# Crystals that contain bismuth: band gaps

We calculated the band gaps of 8 crystals that contain bismuth. The method was LDA, and the program was GPAW. The geometries used here come from an earlier relaxation with PBE+D3(BJ). The mean atomic mass is not a calculated result. It follows directly from the chemical formula.

\begin{tabular}{lrrr}
\hline
crystal & structure & mean atomic mass (u) & band gap (eV) \\
\hline
AuBiSbCl & P3m1 & 141 & 0.00 \\
Cd2BiPTe6 & P31m & 123 & 0.00 \\
BiSe & P-3m1 & 144 & 0.00 \\
AuBiSe2 & P3m1 & 141 & 0.00 \\
Bi4Sb4Te6Se5S & Pm & 126 & 0.27 \\
Bi4Sb4Te6Se3S3 & Pm & 121 & 0.29 \\
Bi3SbTe3S3 & Cm & 123 & 0.46 \\
BiAsN2F2 & C2/c & 58 & 2.05 \\
\hline
\end{tabular}

There is an inverse tendency between mean atomic mass and band gap. Crystals with a higher mean atomic mass mostly show a smaller band gap. The trend does not hold for Bi4Sb4Te6Se5S and Cd2BiPTe6. Bi4Sb4Te6Se5S has a higher mean atomic mass than Cd2BiPTe6 (126 u and 123 u). Its band gap of 0.27 eV is still larger than the 0.00 eV of Cd2BiPTe6.